## Crystals that contain titanium: band gaps

For 13 crystals that contain titanium, the table gives the band gaps as calculated with G0W0@r2SCAN. The calculations were run in VASP. Before these calculations, the structures had been relaxed with r2SCAN. Unlike the other columns, the mean atomic mass was not calculated but taken from the formula.

```
crystal           structure  band gap (eV)  mean atomic mass (u)
TiInAu         half-Heusler            0.5                   120
HfTiPb2O6            P4/mmm            3.0                    74
PbTiO3     cubic perovskite            3.2                    61
Ba2ZrTiO6            P4/mmm            3.4                    51
Ba2ZrTiO6             Fm-3m            3.9                    51
TiGe3O8               P-4m2            7.0                    33
TiGeO4                F-43m            7.2                    31
Ti3GeO8                Pmmm            3.0                    29
Mg2ZrTiO6            P4/mmm            1.7                    28
TiO2                  Fd-3m            5.8                    27
TiSi2GeO8                Pm            3.6                    25
TiSi2C3                P3m1            1.9                    23
TiSi3O8                Cmmm            4.2                    22
```

In this table, the mean atomic mass and the band gap are not related in any clear way. TiGeO4 has the largest band gap in the table, 7.2 eV, and TiInAu the smallest, 0.5 eV. On average, the band gap is 5.2 eV for the 4 crystals that contain germanium and 3.1 eV for the remaining ones.